Here we look at 9 crystals that contain aluminium. Their maximum zone-centre phonon frequency without LO shift, elastic constant C13 and mean nearest-neighbour distance were calculated with MACE-MPA-0, using MACE, and are collected in the table.

```
crystal    structure  max. phonon at Γ, no LO shift (cm⁻¹)  C13 (GPa)  mean nearest-neighbour distance (Å)
Al3Ge2        P4/mbm                                   273         54                               2.7101
AlGa2SbP4      P-4m2                                   405         54                               2.4208
YAl2BO6          R32                                   892         54                               1.7031
Ti4AlCdC2      P-6m2                                   534         62                               2.3206
Al2Cu         I4/mmm                                   231         67                               2.6284
GaAlN2          P3m1                                   698         70                               1.9221
AlN         wurtzite                                   723         90                               1.9046
AlCoBi2O6     P4/mmm                                   609         95                               2.0625
Al4WC5          R-3m                                   574        115                               2.0951
```

Crystals with a larger mean nearest-neighbour distance mostly have a lower maximum zone-centre phonon frequency without LO shift. Not every pair follows this. Although Al3Ge2 has a larger mean nearest-neighbour distance than Al2Cu (2.7101 Å against 2.6284 Å), its maximum zone-centre phonon frequency without LO shift is higher (273 cm⁻¹ against 231 cm⁻¹). The highest maximum zone-centre phonon frequency without LO shift in the table is that of YAl2BO6, at 892 cm⁻¹. At the other end stands Al2Cu, with 231 cm⁻¹.